Calculated electron affinity and band gap of sheets that contain sulfur

Using VASP at the optB86b-vdW level, we have calculated the electron affinity and band gap of 12 sheets that contain sulfur. The results are collected in the table below. The calculations employ structures relaxed in advance with PBE+D3(BJ).

\begin{tabular}{lrrr}
\hline
crystal & form & electron affinity (eV) & band gap (eV) \\
\hline
MgAu2SiS4 & single layer & 3.6 & 1.85 \\
GaS & 3 layers & 4.1 & 1.89 \\
MoS2 & turned 180°, S over Mo & 4.4 & 1.20 \\
TaReS4 & single layer & 4.5 & 1.35 \\
Pd3P2S8 & 3 layers & 4.9 & 1.48 \\
InS & 3 layers & 5.0 & 1.17 \\
PtSnS4 & 2 layers & 5.0 & 1.22 \\
ZrHf2S6 & single layer & 5.3 & 1.15 \\
SnS2 & 4 layers & 5.4 & 1.35 \\
ZrS2 & single layer & 5.4 & 1.08 \\
ZrHfSe2S2 & 2 layers & 5.5 & 0.37 \\
Zr2HfS6 & 2 layers & 5.5 & 1.01 \\
\hline
\end{tabular}

A larger band gap is, for the most part, accompanied by a smaller electron affinity. Comparing SnS2 with InS illustrates a departure from the trend. With a band gap of 1.35 eV against 1.17 eV, SnS2 might be expected to follow the pattern, yet its electron affinity of 5.4 eV is larger than the 5.0 eV found for InS. Likewise, Pd3P2S8 exceeds MoS2 in band gap, with a larger value of 1.48 eV against 1.20 eV, whilst its electron affinity of 4.9 eV is larger than the 4.4 eV obtained for MoS2.